**Volume per atom, Fermi velocity and density of states near the Fermi level calculated for crystals that contain tin**

In this example, 7 crystals that contain tin are compared. Their volume per atom, Fermi velocity and density of states near the Fermi level were calculated with PBEsol+D3(BJ), using GPAW. No calculation is needed for the mean atomic mass, since it follows from the formula of each crystal.

```
crystal           volume per atom (Å³)  mean atomic mass (u)  mean Fermi velocity (×10⁵ m/s)  DOS within 0.2 eV of the Fermi level (states/eV per atom)
ZnSnN2 (P-6m2)                  14.131                 53.03                            3.01                                                      0.240
Li2AuSn (F-43m)                 15.925                 82.39                           10.84                                                      0.239
CdSnSe2 (P4/mmm)                23.180                 97.27                            7.46                                                      0.197
SnSb (rock salt)                26.978                120.23                           14.12                                                      0.411
CdSnTe2 (P4/mmm)                27.456                121.58                            6.89                                                      0.233
Ag2AuSn (P-3m1)                 17.974                132.85                           11.53                                                      0.286
AuSn (NiAs type)                21.738                157.84                           11.59                                                      0.320
```

As a rule, crystals with a higher Fermi velocity are seen to have a higher density of states near the Fermi level as well, although there are exceptions. The trend does not hold everywhere. Compared with ZnSnN2, CdSnSe2 has a higher Fermi velocity (7.46 ×10⁵ m/s against 3.01 ×10⁵ m/s), but its density of states near the Fermi level is lower (0.197 states/eV per atom against 0.240 states/eV per atom). Of all crystals in the table, SnSb has the highest density of states near the Fermi level, 0.411 states/eV per atom, while CdSnSe2 has the lowest density of states near the Fermi level, 0.197 states/eV per atom.